# Formation energy, mean nearest-neighbour distance, effective hole mass and effective electron mass, crystals of three elements

The table lists formation energy, mean nearest-neighbour distance, effective hole mass and effective electron mass for 11 crystals of three elements, calculated with r2SCAN in the unnamed code.

```
crystal	formation energy (eV/atom)	mean nearest-neighbour distance (Å)	hole mass (mₑ)	electron mass (mₑ)
Ge2CO6 (C2)	-1.4876	1.5403	3.48	0.517
Ga7BN8 (Pm)	-0.6438	1.8275	0.53	0.222
NbAsO4 (Cmmm)	-1.9468	2.0039	1.39	0.281
Mg4Cd3O7 (C2/m)	-2.1476	2.1143	1.24	0.268
SrHfO3 (P4/mbm)	-3.6402	2.1858	1.29	0.510
Sr4Hf3O10 (I4/mmm)	-3.5446	2.1964	1.43	0.512
YSc4N5 (R-3m)	-2.1142	2.2810	0.36	0.225
PaYO4 (I4_1/amd)	-4.0270	2.3019	1.12	2.098
GaInP2 (Amm2)	-0.4269	2.4173	0.21	0.102
GaInS3 (R32)	-0.6902	2.4845	0.66	0.098
Rb3Cr2Cl9 (P6_3/mmc)	-1.9028	2.5724	4.94	2.277
```

A larger effective hole mass generally goes with a larger effective electron mass here, though not in every case. NbAsO4 and PaYO4 go against this: NbAsO4 has the larger effective hole mass (1.39 mₑ against 1.12 mₑ) but the smaller effective electron mass (0.281 mₑ against 2.098 mₑ). Rb3Cr2Cl9 has the largest effective electron mass at 2.277 mₑ. GaInS3 has the smallest effective electron mass at 0.098 mₑ.